For 17 films with (100) faces, the density of states near the Fermi level and work function were computed with PBEsol in Quantum ESPRESSO 7.5, and the results appear in the table.

| crystal | crystal structure | film | DOS within 0.2 eV of the Fermi level (states/eV per atom) | work function (eV) |
|---|---|---|---|---|
| HfVO4(100) | Cmmm | 9.8 Å | 0.30 | 6.2 |
| Mn2CrSe3(100) | Immm | 3.7 Å | 0.42 | 4.5 |
| V3B4(100) | Immm | 7.4 Å | 0.44 | 4.6 |
| ZrNiGe2(100) | Pmn2_1 | 7.8 Å | 0.46 | 4.1 |
| Sr2Ca3Si5(100) | – | 11 Å, Sr at the surface | 0.52 | 3.2 |
| PdPtW(100) | Imm2 | 5.5 Å | 0.53 | 5.0 |
| LaPd2Sb2(100) | P4/nmm | 9.3 Å | 0.54 | 4.2 |
| CrMoP4(100) | – | 7 Å, Mo at the surface | 0.54 | 4.6 |
| CrWP4(100) | – | 7 Å, W at the surface | 0.55 | 4.6 |
| TiVSi3Ge(100) | C2 | 8.2 Å | 0.64 | 4.3 |
| TiGeSb(100) | P4/nmm | 7.4 Å | 0.75 | 4.3 |
| TaWSi4(100) | C2/m | 4.0 Å | 0.77 | 4.4 |
| TaNb(100) | – | 10 Å, Nb at the surface | 0.90 | 3.7 |
| ZrVNi4(100) | C2/m | 7.8 Å | 0.95 | 4.8 |
| Y3Au2(100) | P4/mbm | 8.0 Å | 1.15 | 3.5 |
| TiSi2(100) | Cmcm | 3.5 Å | 1.23 | 4.4 |
| CoNi6(100) | C2/m | 5.0 Å | 1.51 | 4.8 |

No clear link between the density of states near the Fermi level and the work function emerged from these values. Sr2Ca3Si5(100) and PdPtW(100) matched closely in density of states near the Fermi level, with 0.52 states/eV per atom and 0.53 states/eV per atom, while their work functions of 3.2 eV and 5.0 eV were clearly apart. No crystal in the table exceeded the work function of HfVO4(100), which came to 6.2 eV, and none fell below the 3.2 eV of Sr2Ca3Si5(100).